Films with (010) faces, with calculated work function and density of states near the Fermi level

This table lists the work function and density of states near the Fermi level of 19 films with (010) faces. All values were calculated with LDA in GPAW. The atomic positions and cell shapes were taken from a prior relaxation with PBEsol.

| crystal | crystal structure | film | work function (eV) | DOS within 0.2 eV of the Fermi level (states/eV per atom) |
|---|---|---|---|---|
| Fe3Co(010) | Cmmm | 4.0 Å | 4.140 | 1.0 |
| TiWO4(010) | Cmmm | 13.7 Å | 5.152 | 0.6 |
| Al3Cu(010) | C2/m | 7.0 Å | 4.299 | 0.4 |
| NiSi2P3(010) | – | 11 Å, P at the surface | 5.693 | 0.4 |
| TaWMo(010) | – | 9 Å, Ta at the surface | 5.009 | 0.7 |
| WMo(010) | Cmmm | 11.1 Å | 4.901 | 0.8 |
| TiTaAl4(010) | Amm2 | 3.9 Å | 4.381 | 0.7 |
| HfTiSi2(010) | Pmc2_1 | 10.2 Å | 4.164 | 0.7 |
| Co4SiGe(010) | P2_1/m | 5.6 Å | 4.871 | 1.3 |
| Pt3TeSe4S(010) | Cm | 5.7 Å | 5.609 | 0.5 |
| CuAuSb(010) | Pmm2 | 14.7 Å | 4.797 | 0.4 |
| NiSi2SbP2(010) | – | 11 Å, Sb at the surface | 4.733 | 0.4 |
| TiAl4Co(010) | – | 10 Å, Al at the surface | 4.404 | 0.7 |
| Sc2Pt3Si2(010) | – | 13 Å, Sc at the surface | 3.913 | 0.4 |
| TiMo(010) | Cmmm | 9.2 Å | 4.858 | 1.1 |
| HfTi3N4(010) | C2/m | 4.6 Å | 3.663 | 0.6 |
| TiNbSi2(010) | – | 8 Å, Nb at the surface | 4.103 | 0.8 |
| ZrTiSi2(010) | Pmn2_1 | 6.7 Å | 2.972 | 0.6 |
| Ti5Al2Ge8(010) | – | 11 Å, Al at the surface | 4.591 | 0.7 |

We see no clear connection between the density of states near the Fermi level and the work function of these crystals.